### Calculated formation energy and degree of spin polarisation near the Fermi level for crystals that contain oxygen

The table lists formation energy and degree of spin polarisation near the Fermi level for 6 crystals that contain oxygen, all calculated with PBE in VASP 6.6.1.

\begin{tabular}{lrrr}
\hline
crystal & structure & formation energy (eV/atom) & degree of spin polarisation (\%) \\
\hline
AlRuBi2O6 & R3 & -1.46 & 95 \\
SrCo2O3 & Cmmm & -1.42 & 71 \\
MnCrC2O6 & R-3 & -1.41 & 100 \\
Mn3Fe2O5 & R-3m & -1.09 & 5 \\
CuHgC2O6 & R-3 & -0.97 & 100 \\
Cu2HgSiO4 & P-3m1 & -0.57 & 45 \\
\hline
\end{tabular}

Cu2HgSiO4 has the highest formation energy, at -0.57 eV/atom. AlRuBi2O6 has the lowest, at -1.46 eV/atom. The degree of spin polarisation near the Fermi level does not follow the formation energy in any obvious way across these crystals.